Calculated density of states near the Fermi level and Fermi velocity, crystals that contain carbon

I computed density of states near the Fermi level and Fermi velocity for 10 crystals that contain carbon with PBE, using GPAW. The results are in the table. The mean atomic mass column comes straight from the formula.

| crystal | structure | mean atomic mass (u) | DOS within 0.2 eV of the Fermi level (states/eV per atom) | mean Fermi velocity (×10⁵ m/s) |
|---|---|---|---|---|
| Hf2SiC | P4/mmm | 99 | 0.162 | 4.722 |
| Hf2CN | P4/mmm | 96 | 0.221 | 8.981 |
| SiPb2C | Pmm2 | 114 | 0.326 | 8.053 |
| HfMoCN | P3m1 | 75 | 0.374 | 3.765 |
| TiTaSiC | P4/mmm | 67 | 0.449 | 4.640 |
| HfGeSnC | R3m | 95 | 0.476 | 4.095 |
| NbCrC | P3m1 | 52 | 0.492 | 3.683 |
| NbC | zinc blende | 52 | 0.497 | 5.343 |
| NbCrC2 | P-6m2 | 42 | 0.588 | 2.980 |
| TiVSnC | P3m1 | 57 | 0.884 | 1.855 |

Crystals with a higher mean atomic mass mostly have a lower density of states near the Fermi level. Compare TiVSnC and NbCrC. The mean atomic mass of TiVSnC is higher (57 u against 52 u), but its density of states near the Fermi level, 0.884 states/eV per atom, is higher than that of NbCrC, 0.492 states/eV per atom. The density of states near the Fermi level ranges from 0.162 states/eV per atom for Hf2SiC to 0.884 states/eV per atom for TiVSnC. 4 crystals contain hafnium. Their density of states near the Fermi level averages 0.308 states/eV per atom, against 0.539 states/eV per atom for the remaining ones.